The table below lists the change in volume per atom and maximum gap near the Fermi level of 11 point defects in crystals that contain oxygen, all calculated with PBEsol in the unnamed code.

```
crystal    crystal structure                      defect  change in volume (%)  max. gap near the Fermi level (eV)
BiVO4                 I4_1/a                    3.12% Cl                   2.6                                1.79
NbAlO4                  C2/m                      25% Ga                   1.5                                3.57
ZrO2                  rutile  Hf-doped, cell of 24 atoms                  −0.2                                3.62
LaSc2RuO6                 R3                    12.5% Zr                   0.6                                1.44
Ca2Ga2O5                Ima2                    12.5% Cd                   1.9                                2.44
SrTiO3      cubic perovskite  Cl-doped, cell of 40 atoms                   3.3                                1.76
MgZnO2                  C2/m  Sb-doped, cell of 24 atoms                   7.8                                1.06
CaSnO3                   R-3                      25% Ga                  −2.1                                3.17
CdSO4                 Pmn2_1   H-doped, cell of 24 atoms                   2.9                                2.46
YGaO3                 P6_3cm  Ge-doped, cell of 30 atoms                   0.9                                2.67
LaScO3                  Pnma                      25% Ti                  −1.7                                3.14
```

The change in volume per atom is largest for Sb-doped MgZnO2 (7.8 %) and smallest for CaSnO3 with 25% Ga (−2.1 %). The maximum gap near the Fermi level and the change in volume per atom mostly move in opposite directions here, with a larger maximum gap near the Fermi level usually meaning a smaller change in volume per atom. An example that does not fit is H-doped CdSO4, whose maximum gap near the Fermi level of 2.46 eV is larger than the 1.44 eV of LaSc2RuO6 with 12.5% Zr, while its change in volume per atom, at 2.9 %, is larger than the 0.6 % of LaSc2RuO6 with 12.5% Zr. The same kind of exception shows up for NbAlO4 with 25% Ga and LaScO3 with 25% Ti. Going by maximum gap near the Fermi level, NbAlO4 with 25% Ga is ahead with 3.57 eV to 3.14 eV, and still its change in volume per atom of 1.5 % is larger than the −1.7 % we get for LaScO3 with 25% Ti.